The table lists the Fermi velocity and volume per atom of 14 crystals that contain niobium, calculated with PBE in CP2K.

```
crystal   structure  mean Fermi velocity (×10⁵ m/s)  volume per atom (Å³)
NbAlTe2       P-3m1                            3.46                 24.97
NbSF2        P4/mmm                            4.75                 20.05
ZrNbSi         P3m1                            4.25                 19.58
Nb3W         P4/mmm                            5.43                 17.45
Nb3W           R-3m                            5.52                 17.44
NbAl           C2/m                            3.51                 17.18
NbAl2        P6/mmm                            4.22                 16.46
TaNbRe2        P2/m                            6.39                 16.23
LaNbC2       P4/mmm                            4.60                 15.00
NbAlCoRu       P4mm                            2.83                 14.14
NbGaNi2      P4/mmm                            4.27                 13.40
ZrNbC2         R-3m                            6.35                 12.03
ScNbH2         Pmmm                            3.19                 11.72
ZrNbN2        P-6m2                            4.26                 11.50
```

No clear relation between the volume per atom and the Fermi velocity is found in this table.